## Mean nearest-neighbour distance and formation energy of crystals of three elements

For 9 crystals of three elements, we calculate the mean nearest-neighbour distance and formation energy with PBEsol, running the calculations in the unnamed code, and collect the results in the table below. The formula alone fixes the mean atomic mass, so this column is not a computed result.

```
crystal   structure  mean atomic mass (u)  mean nearest-neighbour distance (Å)  formation energy (eV/atom)
Ge7SnPb4         Cm                 121.3                                 2.58                       0.235
TaNb2Co3         Cm                  90.6                                 2.49                      -0.035
Cd3SeS2       P-3m1                  80.1                                 2.73                      -0.526
Ta2VC3        P-3m1                  74.8                                 2.16                      -0.605
Pd2Si2Ge     I4/mmm                  68.3                                 2.49                      -0.286
Zn2Cd3O5     I4/mmm                  54.8                                 2.12                      -1.136
Y4SO5      P2_12_12                  46.8                                 2.24                      -3.285
Sc4Al3N7       C2/m                  25.6                                 2.06                      -1.684
Li3PO4         Pnma                  14.5                                 1.69                      -2.459
```

Between Li3PO4, at 1.69 Å, and Cd3SeS2, at 2.73 Å, lie the mean nearest-neighbour distances of all the other crystals. Crystals with a larger mean nearest-neighbour distance mostly have a higher mean atomic mass as well. The trend does not hold for Cd3SeS2 and Ge7SnPb4. The mean nearest-neighbour distance of Cd3SeS2 (2.73 Å) exceeds that of Ge7SnPb4 (2.58 Å), while the mean atomic mass of Cd3SeS2 (80.1 u) is lower than the 121.3 u of Ge7SnPb4.